Using PBE calculations run in VASP 6.6.1, the surface energy, minimum direct gap, ionisation energy and electron affinity were determined for 6 films with (100) faces. The results are shown below.

\begin{tabular}{lrrrrrr}
\hline
crystal & crystal structure & film & surface energy (J/m²) & minimum direct gap (eV) & ionisation energy (eV) & electron affinity (eV) \\
\hline
Mg3Zn2O5(100) & C2/m & 8.7 Å & 2.36 & 0.19 & 4.23 & 4.045 \\
ZnSiN2(100) & Pna2\_1 & 13.2 Å & 1.84 & 2.00 & 5.51 & 3.514 \\
Ga5Sb2As2P(100) & Imm2 & 6.3 Å & 0.54 & 0.56 & 4.92 & 4.581 \\
Al2GaSb2As(100) & Imm2 & 8.6 Å & 0.52 & 1.10 & 4.93 & 4.011 \\
Na2TeO3(100) & Pma2 & 15.9 Å & 0.33 & 3.15 & 4.16 & 1.526 \\
MgHg2Te2Se(100) & I-4m2 & 9.2 Å & 0.16 & 0.86 & 5.33 & 4.470 \\
\hline
\end{tabular}

Among all entries, the largest electron affinity is found for Ga5Sb2As2P(100) and the smallest electron affinity for Na2TeO3(100), with values of 4.581 eV and 1.526 eV respectively. On the whole, the electron affinity runs against the minimum direct gap, with crystals of larger minimum direct gap mostly showing a smaller electron affinity. The trend does not hold for every pair. For Ga5Sb2As2P(100) the minimum direct gap is 0.56 eV, larger than the 0.19 eV of Mg3Zn2O5(100), but the electron affinity of Ga5Sb2As2P(100) is 4.581 eV, which is larger than the 4.045 eV found for Mg3Zn2O5(100).